Below are the distance to the site's neighbours, density of states near the Fermi level and change in volume per atom of 7 point defects in crystals that contain platinum. They were calculated with PBE. The program was GPAW.

\begin{tabular}{lrrrrr}
\hline
crystal & crystal structure & defect & mean distance to neighbours (Å) & DOS within 0.4 eV of the Fermi level (states/eV per atom) & change in volume (\%) \\
\hline
Cu3Pt2Ir & P3m1 & 12.5\% Ga & 2.698 & 0.8 & -0.5 \\
NbAl3Pt2 & Pmc2\_1 & 25\% Pd & 2.764 & 0.5 & 0.0 \\
NiPt4Si5 & P3m1 & 20\% Al & 2.538 & 0.4 & 0.3 \\
PdPtTe2 & Pm & 25\% Al & 2.732 & 0.3 & 1.1 \\
NiPtGe & I-4m2 & 12.5\% Zn & 2.632 & 0.4 & 1.6 \\
Al4Ni3Pt & P4/mmm & 16.7\% Ag & 2.610 & 0.4 & 4.4 \\
PtSi & Pnma & 25\% In & 2.802 & 0.2 & 7.3 \\
\hline
\end{tabular}

The change in volume per atom ranges from -0.5 % for Cu3Pt2Ir with 12.5% Ga to 7.3 % for PtSi with 25% In. The table shows a tendency. The change in volume per atom mostly falls as the density of states near the Fermi level grows. Al4Ni3Pt with 16.7% Ag and PdPtTe2 with 25% Al form an exception. Al4Ni3Pt with 16.7% Ag has the higher density of states near the Fermi level of the two, with 0.4 states/eV per atom against 0.3 states/eV per atom. Its change in volume per atom, however, is larger, with 4.4 % against 1.1 %.